**Change in volume per atom, density of states near the Fermi level and substitution energy across point defects in crystals that contain palladium**

Below are calculated change in volume per atom, density of states near the Fermi level and substitution energy for 11 point defects in crystals that contain palladium. Method: PBEsol, program: unnamed code.

```
crystal      crystal structure                                                             defect  change in volume (%)  DOS within 0.4 eV of the Fermi level (states/eV per atom)  substitution energy (eV)
AlPd                 CsCl type                                         Au-doped, cell of 32 atoms                  0.73                                                        0.3                     1.038
PdPt3Si4                    Pm                                         As-doped, cell of 32 atoms                  1.06                                                        0.3                     1.193
PdPtSi2                 P2_1/m  Au-doped, −3% biaxial strain in the (010) plane, cell of 32 atoms                  0.76                                                        0.2                     1.693
PdTe2                CdI2 type                                          S-doped, cell of 54 atoms                 -0.74                                                        0.5                     0.347
NiPdSi2                 Pmn2_1                                         Co-doped, cell of 32 atoms                 -1.50                                                        0.3                    -0.344
Pd2Si                    P-62m                                         Sb-doped, cell of 27 atoms                  2.45                                                        0.2                     0.855
PdPt3Si2Ge2                 Pm                                         Ga-doped, cell of 32 atoms                  0.16                                                        0.3                    -0.177
V3Pd                     Pm-3n                                         Au-doped, cell of 32 atoms                  0.48                                                        1.3                     0.311
BaPdSiGe2                 I4mm                                         In-doped, cell of 25 atoms                  1.68                                                        0.4                     0.406
Fe6PdPt                 P4/mmm                                         Ni-doped, cell of 32 atoms                 -0.20                                                        1.1                    -0.422
ThAl8Pd4                I4/mmm                                         Ag-doped, cell of 26 atoms                  0.90                                                        0.3                     1.627
```

Of all the crystals here, Co-doped NiPdSi2 has the smallest change in volume per atom, -1.50 %, and Sb-doped Pd2Si the largest, 2.45 %. On the whole, change in volume per atom goes up with substitution energy: where the substitution energy is higher, the change in volume per atom tends to be larger too. Au-doped PdPtSi2 and Sb-doped Pd2Si go against this. Au-doped PdPtSi2 has the higher substitution energy of the two (1.693 eV against 0.855 eV), yet its change in volume per atom is smaller: 0.76 % against 2.45 %. These are neutral defects, and the energies assume atoms are taken from or returned to the pure elements.